## Density, longitudinal speed of sound and shear modulus of crystals of space group P-4m2 that contain molybdenum

The table lists the density, longitudinal speed of sound and shear modulus of 8 crystals of space group P-4m2 that contain molybdenum, as calculated with MACE-MPA-0 in MACE.

| crystal | density (g/cm³) | longitudinal speed of sound (km/s) | shear modulus (GPa) |
|---|---|---|---|
| ReW6Mo | 17.882 | 4.9 | 89.8 |
| TiCo3Rh3Mo | 9.885 | 6.3 | 116.2 |
| CrMo5Si2 | 8.395 | 7.1 | 115.2 |
| TiCo3Ir3Mo | 13.991 | 5.7 | 142.1 |
| Co4Ni3Mo | 9.279 | 6.3 | 113.7 |
| TiIr2Mo5 | 12.458 | 5.1 | 66.5 |
| TiCo3Ru3Mo | 9.849 | 6.1 | 101.8 |
| TiCo8Mo3 | 9.162 | 5.6 | 76.5 |

The density ranges from 8.395 g/cm³ for CrMo5Si2 to 17.882 g/cm³ for ReW6Mo. The longitudinal speed of sound mostly decreases as the density increases. An exception is TiCo3Rh3Mo: its density is higher than that of TiCo8Mo3 (9.885 g/cm³ against 9.162 g/cm³), yet its longitudinal speed of sound is higher (6.3 km/s against 5.6 km/s).